For this report I calculated the volume per atom and band gap of 10 crystals that contain sulfur with r2SCAN, using VASP, and the results are collected in the table. The column with the mean atomic mass only depends on the formula, so it is not a calculated result.

<table>
<tr><th>crystal</th><th>structure</th><th>volume per atom (Å³)</th><th>mean atomic mass (u)</th><th>band gap (eV)</th></tr>
<tr><td>Ga4CdSb4S</td><td>R3m</td><td>28.2</td><td>91</td><td>0.37</td></tr>
<tr><td>Bi5Sb3S12</td><td>Pm</td><td>25.9</td><td>90</td><td>1.49</td></tr>
<tr><td>WS3</td><td>P4/ncc</td><td>25.2</td><td>70</td><td>1.12</td></tr>
<tr><td>Zn5HgSe2S4</td><td>P3m1</td><td>21.6</td><td>68</td><td>1.24</td></tr>
<tr><td>Ba4TiSn3S12</td><td>I4mm</td><td>27.0</td><td>67</td><td>0.00</td></tr>
<tr><td>BaZrS3</td><td>Pnma</td><td>25.1</td><td>65</td><td>1.35</td></tr>
<tr><td>CrGe2SeS2</td><td>Immm</td><td>19.3</td><td>57</td><td>0.00</td></tr>
<tr><td>VCu3S4</td><td>P-43m</td><td>19.4</td><td>46</td><td>1.20</td></tr>
<tr><td>VS</td><td>Pnma</td><td>13.5</td><td>42</td><td>0.00</td></tr>
<tr><td>V3S4</td><td>P6_3/m</td><td>16.5</td><td>40</td><td>0.00</td></tr>
</table>

In general I found that a larger volume per atom goes together with a higher mean atomic mass, but not in every case. An example that breaks the pattern is Ba4TiSn3S12 compared with WS3. Its volume per atom (27.0 Å³) is larger than that of WS3 (25.2 Å³), and still its mean atomic mass (67 u) is lower than the 70 u of WS3.

Not all of these crystals are necessarily possible to make, and calculations like mine cannot show which are. Some exist only on paper.